Films with (100) faces: surface energy, net spin moment per atom and work function

In this experiment the surface energy, net spin moment per atom and work function of 14 films with (100) faces were computed with PBEsol, and SIESTA was used for all runs. The table collects the results.

| crystal | crystal structure | film | surface energy (J/m²) | net moment per atom (μB) | work function (eV) |
|---|---|---|---|---|---|
| MnAs(100) | Pnma | 10.8 Å | 2.0 | 1.2 | 4.8 |
| VGeO4(100) | Cmmm | 9.5 Å | 1.2 | 0.1 | 6.3 |
| LaMnSi(100) | P4/nmm | 6.0 Å | 1.5 | 0.5 | 2.4 |
| RbMnSb(100) | P4/nmm | 6.9 Å | 0.4 | 1.0 | 1.8 |
| FeCoPt(100) | Imm2 | 5.3 Å | 2.7 | 1.7 | 4.4 |
| CaCo2P2(100) | I4/mmm | 7.6 Å | 1.7 | 0.0 | 4.0 |
| YMn2GeC(100) | Cmcm | 7.4 Å | 2.3 | 0.6 | 3.7 |
| Co4Ni(100) | C2/m | 10.6 Å | 3.2 | 1.5 | 4.3 |
| MnFeNi2(100) | I-4m2 | 5.2 Å | 2.9 | 1.9 | 4.2 |
| YMnO3(100) | Pnma | 11.2 Å | 1.3 | 0.8 | 3.9 |
| Fe2Co(100) | Fmmm | 5.6 Å | 3.2 | 2.4 | 3.7 |
| CaCoNiAs2(100) | I-4m2 | 6.0 Å | 1.3 | 0.0 | 3.8 |
| FeNi3(100) | Pmmn | 4.0 Å | 2.7 | 1.2 | 5.0 |
| SrFePdGe2(100) | I-4m2 | 8.5 Å | 1.3 | 0.4 | 3.6 |

In most pairs of crystals, the one with the larger net spin moment per atom also has the higher surface energy. Compare RbMnSb(100) with CaCo2P2(100): although RbMnSb(100) has the larger net spin moment per atom, 1.0 μB as opposed to 0.0 μB, its surface energy (0.4 J/m²) is lower than that of CaCo2P2(100) (1.7 J/m²). Splitting the table into the 5 crystals that contain iron and the rest gives mean net spin moment per atom values of 1.5 μB and 0.6 μB.